The following table holds lattice parameter a and density of 11 crystals of space group I-4m2 that contain sulfur, as computed with PBE in GPAW 26.7.0. The mean atomic mass follows from the formula of each crystal and is no output of the calculations.

| crystal | a (Å) | density (g/cm³) | mean atomic mass (u) |
|---|---|---|---|
| SnBi2Te2S2 | 6.122 | 6.7 | 122 |
| ZnCd2S3 | 4.052 | 4.5 | 64 |
| Ti4CS | 4.464 | 4.2 | 39 |
| MgCd2S3 | 4.138 | 3.8 | 58 |
| SnAs2Te2S2 | 5.825 | 5.4 | 84 |
| InGeSbS4 | 5.480 | 4.6 | 62 |
| YSnSbS4 | 5.590 | 4.3 | 65 |
| SnBiSbS4 | 5.667 | 5.3 | 83 |
| YGeSbS4 | 5.494 | 4.2 | 59 |
| GeSb2Te2S2 | 5.889 | 5.6 | 91 |
| SnSb2Te2S2 | 6.023 | 5.6 | 97 |

The lattice parameter a spans from 4.052 Å for ZnCd2S3 to 6.122 Å for SnBi2Te2S2. We see a general tendency for a higher mean atomic mass to go with a larger lattice parameter a. Not every pair follows the pattern. For ZnCd2S3 and Ti4CS, the mean atomic masses are 64 u and 39 u, so ZnCd2S3 has the higher mean atomic mass, yet the lattice parameters a are 4.052 Å and 4.464 Å, and the lattice parameter a of ZnCd2S3 is the smaller one. For the 4 entries that contain tellurium, the mean lattice parameter a comes to 5.965 Å. The other entries give 4.984 Å. The mean atomic mass hardly separates MgCd2S3 (58 u) from YGeSbS4 (59 u). The lattice parameter a does, with 4.138 Å against 5.494 Å.